The table lists density, mean nearest-neighbour distance and formation energy for 8 crystals that contain copper. All values were calculated with PBEsol in VASP 6.6.1.

```
crystal,structure,density (g/cm³),mean nearest-neighbour distance (Å),formation energy (eV/atom)
CuW2,fluorite,15.00,2.49,1.12
CsCuSnN2,P-4m2,5.82,2.35,0.37
Co3NiCu3Ag,P-6m2,9.57,2.48,0.22
NbCu2,cubic Laves,9.14,2.56,0.11
In4Cu3,I4/mmm,8.22,2.74,0.05
CuBSeS,P-4,5.08,2.07,-0.27
Cu6AsPO8,P23,5.85,1.82,-0.86
BeCuO2,I-42d,4.99,1.72,-1.59
```

Crystals with a larger mean nearest-neighbour distance mostly have a higher density as well. In4Cu3 and CuW2 go against this tendency. In4Cu3 has the larger mean nearest-neighbour distance of the two (2.74 Å against 2.49 Å). Yet its density is lower: 8.22 g/cm³ against 15.00 g/cm³.